This table holds calculated band gaps for 11 crystals that contain scandium. The method was r2SCAN+rVV10, and the program was VASP 6.6.1. Before these calculations, the geometries were relaxed with PBEsol. The mean atomic mass was not computed in these runs. It is set by the composition. Calculations of this kind do not show whether all of these crystals can be made. Some of them exist only on paper.

```
crystal      structure  band gap (eV)  mean atomic mass (u)
ScAl2GaN4        P-42m            3.5                 28.08
Sc2Al2InN5        Immm            1.8                 32.87
ScInS3        P6_3/mmc            1.2                 51.19
Ba2ScNbO6       P4/mmm            0.9                 50.85
YSc3InN5           R3m            0.9                 40.86
YSc2AlN4            Cm            0.8                 32.73
ScAuSe2           P3m1            0.2                 99.97
YScGaAu          P-43m            0.0                100.14
ScTaGa2As2        F222            0.0                 85.87
ScIn3       Cu3Au type            0.0                 97.35
Sc3PbB           Pm-3m            0.0                 70.58
```

A higher mean atomic mass usually goes with a smaller band gap in this table. ScInS3 goes against this. Its mean atomic mass is higher than that of YSc2AlN4 (51.19 u against 32.73 u). Yet its band gap is larger (1.2 eV against 0.8 eV). Among the 3 crystals that contain aluminium, the mean band gap is 2.0 eV. Among the others it is 0.4 eV.